We calculated work function and density of states near the Fermi level for 9 films that contain nickel. The runs used optB86b-vdW in VASP. Results are in the table. Before these calculations, the structures were relaxed with PBEsol.

| crystal | crystal structure | film | work function (eV) | DOS within 0.2 eV of the Fermi level (states/eV per atom) |
|---|---|---|---|---|
| ZrNiSi2(100) | Pmn2_1 | 5.8 Å | 4.3 | 0.649 |
| CoNiSiGe(010) | Pmn2_1 | 5.3 Å | 4.8 | 0.987 |
| NiRhAs(100) | P4/nmm | 12.4 Å | 5.0 | 0.445 |
| Fe3Ni(010) | Cmmm | 3.9 Å | 5.0 | 1.219 |
| NiCu4Ag2(001) | – | 8 Å, Ag at the surface | 4.6 | 0.409 |
| NiPtGe2(100) | Pmn2_1 | 5.4 Å | 4.7 | 0.540 |
| NiS(11-20) | R3m | 4.7 Å | 5.3 | 0.740 |
| NiGe(110) | Pnma | 7.2 Å | 4.6 | 0.554 |
| TiVNiGe(100) | Pmn2_1 | 8.4 Å | 4.6 | 1.036 |

Fe3Ni(010) has the highest density of states near the Fermi level in the table, at 1.219 states/eV per atom. NiCu4Ag2(001) has the lowest, at 0.409 states/eV per atom. There is no clear trend between the work function and the density of states near the Fermi level here.